The table below lists the surface energy and mean nearest-neighbour distance of 15 films with (001) faces, all calculated with PET-OMAD-S in UPET.

| crystal | crystal structure | film | surface energy (J/m²) | mean nearest-neighbour distance (Å) |
|---|---|---|---|---|
| Cd(001) | I4/mmm | 4.3 Å | 0.78 | 2.970 |
| Y5AuTe4(001) | I4/m | 9.1 Å | 0.51 | 2.909 |
| ZrTe(001) | Pnma | 3.5 Å | 1.11 | 2.891 |
| MgAg2(001) | Cmcm | 4.8 Å | 0.87 | 2.829 |
| AuSn2(001) | Pbca | 17.7 Å | 0.62 | 2.720 |
| BaPtGe(001) | P2_13 | 13.5 Å | 0.88 | 2.646 |
| TaSi2(001) | I4/mmm | 16.3 Å | 2.14 | 2.618 |
| ZrS(001) | P4/nmm | 21.4 Å | 0.28 | 2.594 |
| NbW2Si6(001) | C2/m | 9.0 Å | 2.72 | 2.521 |
| W2MoSi6(001) | C222 | 19.9 Å | 1.89 | 2.516 |
| NbV2Si6(001) | C222 | 6.4 Å | 2.21 | 2.493 |
| ScN(001) | rock salt | 20.1 Å | 1.36 | 2.206 |
| HfN(001) | rock salt | 6.7 Å | 1.40 | 2.199 |
| ZrHfO4(001) | P2_1 | 15.6 Å | 2.26 | 2.046 |
| Ti2N(001) | I4_1/amd | 11.1 Å | 1.90 | 2.035 |

In most cases, a crystal with a larger mean nearest-neighbour distance than another has a lower surface energy. Not every pair follows this pattern. Although ZrTe(001) has a larger mean nearest-neighbour distance than ZrS(001), 2.891 Å versus 2.594 Å, its surface energy of 1.11 J/m² is higher than that of ZrS(001), which is 0.28 J/m².

Likewise, TaSi2(001) has a larger mean nearest-neighbour distance than ScN(001) (2.618 Å and 2.206 Å, respectively), but the surface energy of TaSi2(001) is higher: 2.14 J/m², compared with 1.36 J/m² for ScN(001). With mean nearest-neighbour distances of 2.618 Å and 2.594 Å, TaSi2(001) and ZrS(001) are almost alike in this respect, but their surface energies, 2.14 J/m² and 0.28 J/m², are clearly apart. In terms of mean nearest-neighbour distance, the table spans from Ti2N(001), at 2.035 Å, up to Cd(001), at 2.970 Å.